For 14 selenium-doped crystals that contain phosphorus, we calculated the distance to the site's neighbours, change in volume per atom and substitution energy with SevenNet-0, using SevenNet. The results are collected in the table below.

```
crystal,crystal structure,defect,mean distance to neighbours (Å),change in volume (%),substitution energy (eV)
Al4SbAsP2,Pm,"Se-doped, cell of 32 atoms",2.505,-0.102,-0.501
MgPt5P,P4/mmm,"Se-doped, cell of 28 atoms",2.581,1.701,2.026
Al4SbAs2P,P-42m,"Se-doped, cell of 64 atoms",2.522,0.344,-0.224
Sr3P4,Fdd2,"Se-doped, cell of 28 atoms",2.700,1.016,-0.382
Al5BP2N4,P3m1,"Se-doped, cell of 48 atoms",2.156,0.383,0.455
WP,I4_1md,"Se-doped, cell of 36 atoms",2.662,2.520,0.696
B4P3N,P-43m,"Se-doped, cell of 32 atoms",2.044,1.083,1.201
Al2AsP,Pm,"Se-doped, cell of 24 atoms",2.503,-0.325,-0.493
Th3YP8,Pm,"Se-doped, cell of 24 atoms",3.088,2.314,-1.332
Ga3SbAsP,P3m1,"Se-doped, cell of 24 atoms",2.550,-1.730,-1.056
ZnSiP2,R3m,"Se-doped, cell of 28 atoms",2.418,1.348,-0.799
ZnSnP2,I-42d,"Se-doped, cell of 40 atoms",2.425,-1.156,0.832
Ga2AsP,C2,"Se-doped, cell of 36 atoms",2.536,0.816,-0.254
Al2PN,C222,"Se-doped, +0.8% biaxial strain in the (110) plane, cell of 32 atoms",2.448,0.323,-0.596
```

Sorting by the distance to the site's neighbours does not put the substitution energy in any recognisable order here. The distance to the site's neighbours barely separates Se-doped MgPt5P and Se-doped Ga3SbAsP, at 2.581 Å and 2.550 Å. The substitution energy does: 2.026 eV against −1.056 eV. For the defect energies, the defects are taken as neutral and the atoms are exchanged with the pure elements.